## Computed formation energies of crystals that contain silicon

Here you will find calculated values of the formation energies for 17 crystals that contain silicon. The calculations were done with PBEsol in VASP 6.6.1. The mean atomic mass in the table is not a result of the calculations. It follows directly from the chemical formula.

```
crystal              mean atomic mass (u)  formation energy (eV/atom)
SiGe2Sn3C2 (P3m1)                    69.2                        0.49
Si4GeSn2C (Pm)                       54.3                        0.29
Si3Sn3P8 (P-6)                       49.2                        0.19
MgAl3Si8 (R-3m)                      27.5                        0.14
HfSi5Ge6 (P3m1)                      62.9                        0.13
NbWSi2 (R-3m)                        83.2                        0.13
Si5Ge6Sn3 (R3m)                      66.6                        0.09
SiGeSn2Se8 (P-1)                     80.8                       -0.15
CdAgAuSiSe4 (I-4)                    95.2                       -0.25
HfTi2Ni2Si3 (Pm)                     59.5                       -0.52
TiVSi4 (C2/m)                        35.2                       -0.52
Co3Ni2Si10 (C2/m)                    38.3                       -0.57
VCo2PdSi2 (P2_1/m)                   55.2                       -0.61
PdPt5Si5Ge (Pmm2)                   107.9                       -0.62
NbIr2MoSi2 (Pmc2_1)                 104.9                       -0.73
TaIrSi (Pnma)                       133.8                       -0.86
ZrSi2GeO8 (Cmm2)                     29.0                       -2.60
```

Comparing the formation energy with the mean atomic mass across the table, no clear pattern appears. If the table is split into the 5 crystals that contain tin and the rest, the mean formation energy is 0.18 eV/atom for the first group and -0.57 eV/atom for the second. Although VCo2PdSi2 and PdPt5Si5Ge are almost equal in formation energy (-0.61 eV/atom against -0.62 eV/atom), the mean atomic mass of VCo2PdSi2 is 55.2 u and that of PdPt5Si5Ge is 107.9 u. The formation energy ranges from -2.60 eV/atom for ZrSi2GeO8 to 0.49 eV/atom for SiGe2Sn3C2.